The table below summarises the change in volume per atom and distance to the site's neighbours of 10 point defects in crystals that contain nitrogen. All values were obtained from PBEsol calculations performed in GPAW.

```
crystal,crystal structure,defect,change in volume (%),mean distance to neighbours (Å)
BaN2,C2/c,25% Zr,-12.82,2.52
NaScI2N2,P4/mbm,25% S,-5.95,2.62
In4Sb3N,P-4m2,25% Cd,-1.73,2.34
TiCrCN,R3m,"25% W, +2% biaxial strain in the (0001) plane",0.63,2.13
Si3Ge3N8,Pm,12.5% C,2.56,1.87
Ga3AlN4,Cmmm,25% C,3.04,2.13
ZrHfTiN3,P3m1,"Bi-doped, cell of 24 atoms",5.34,2.34
Ta4Nb2N3,C2/m,25% Sb,5.69,2.57
Al2PN,P3m1,"25% Sn, −2% biaxial strain in the (0001) plane",6.33,2.69
HfTiN2,P4/mmm,25% As,30.10,2.50
```

No clear relationship between the distance to the site's neighbours and the change in volume per atom emerges from this table. Among the 3 crystals that contain titanium, the mean change in volume per atom is 12.02 %. The remaining crystals have a mean of −0.41 %. Across the table, the change in volume per atom spans from −12.82 % in BaN2 with 25% Zr up to 30.10 % in HfTiN2 with 25% As.